**Computed lattice parameter a and minimum direct gap of crystals of space group P3m1 that contain antimony**

For 8 crystals of space group P3m1 that contain antimony, the table gives the lattice parameter a and minimum direct gap as calculated with r2SCAN+D3(BJ)-ATM. The calculations were run in the unnamed code. I added the mean atomic mass for comparison. It comes from the formula, not from the calculations.

```
crystal    a (Å)  mean atomic mass (u)  minimum direct gap (eV)
AlInSbAs    4.31                  84.6                      0.4
GaAlSb2     4.32                  85.1                      0.6
B3Sb2As     3.58                  58.5                      0.6
Al3Sb2As    4.22                  66.6                      0.7
Al2GaSb3    4.34                  81.5                      0.9
Al2SbAs     4.18                  62.7                      1.0
Al2InSbP2   4.12                  58.7                      1.0
Ga2BSbAs2   3.89                  70.3                      1.1
```

Looking down the columns, the crystals with the higher mean atomic mass usually also have the larger lattice parameter a. Ga2BSbAs2 and Al2SbAs go against this. The mean atomic mass of Ga2BSbAs2 is higher (70.3 u against 62.7 u), but its lattice parameter a is smaller than that of Al2SbAs (3.89 Å against 4.18 Å).

On average, the lattice parameter a is 4.04 Å for the 5 crystals that contain arsenic and 4.26 Å for the remaining ones. Al2GaSb3 has the largest lattice parameter a in the table, 4.34 Å, and B3Sb2As the smallest, 3.58 Å.